## Calculated maximum atomic spin moment and gap between filled and empty levels of point defects in crystals that contain fluorine

Below are the maximum atomic spin moment and gap between filled and empty levels of 6 point defects in crystals that contain fluorine, as calculated using AM05 in VASP. The geometries used here are those obtained from an earlier relaxation with r2SCAN.

<table>
<tr><th>crystal</th><th>crystal structure</th><th>defect</th><th>max. spin moment of an atom (μB)</th><th>gap between filled and empty levels (eV)</th></tr>
<tr><td>MoBiF6</td><td>R-3</td><td>Pb-doped, cell of 32 atoms</td><td>2.53</td><td>0.000</td></tr>
<tr><td>CsBe2BO3F2</td><td>R32</td><td>Cl-doped, cell of 36 atoms</td><td>0.26</td><td>0.046</td></tr>
<tr><td>NaHF2</td><td>R-3m</td><td>Pb-doped, cell of 32 atoms</td><td>0.49</td><td>0.626</td></tr>
<tr><td>RbBe2BO3F2</td><td>R32</td><td>F vacancy, cell of 35 atoms</td><td>0.16</td><td>0.911</td></tr>
<tr><td>KIF4</td><td>I4/mcm</td><td>Te-doped, cell of 24 atoms</td><td>0.47</td><td>0.976</td></tr>
<tr><td>CaF2</td><td>fluorite</td><td>Te-doped, cell of 24 atoms</td><td>0.97</td><td>1.021</td></tr>
</table>

The largest maximum atomic spin moment belongs to Pb-doped MoBiF6 (2.53 μB) and the smallest to the F vacancy in RbBe2BO3F2 (0.16 μB). The maximum atomic spin moment shows no clear dependence on the gap between filled and empty levels in these results.